Here, 12 point defects in crystals that contain gallium are listed with their maximum atomic spin moment and distance to the site's neighbours. Each value was computed with r2SCAN+rVV10 in the unnamed plane-wave code.

```
crystal,crystal structure,defect,max. spin moment of an atom (μB),mean distance to neighbours (Å)
GaSb,zinc blende,"Mn-doped, cell of 32 atoms",4.197,2.65
GaN,wurtzite,"Co-doped, cell of 36 atoms",2.742,1.94
GaFe3,Cu3Au type,"Cd-doped, cell of 32 atoms",2.640,2.63
GaSe,P-6m2,"Co-doped, cell of 32 atoms",2.038,2.36
GaP,zinc blende,"Co-doped, cell of 54 atoms",1.835,2.26
AlGa3P4,P-43m,"Ni-doped, cell of 32 atoms",1.255,2.26
Ga2O3,C2/m,25% Ni,0.922,1.96
Ga4GeO8,C2/m,"P-doped, cell of 39 atoms",0.437,2.29
NbGaO4,C2/m,16.7% Zn,0.246,2.04
Ga2S3,P6_1,"Pb-doped, cell of 30 atoms",0.245,2.69
TaGaCd2P4,Pmm2,"Si-doped, cell of 32 atoms",0.141,2.59
ZnAlGaO4,Imma,"Sb-doped, cell of 28 atoms",0.098,2.19
```

In this table, the distance to the site's neighbours and the maximum atomic spin moment are not clearly related.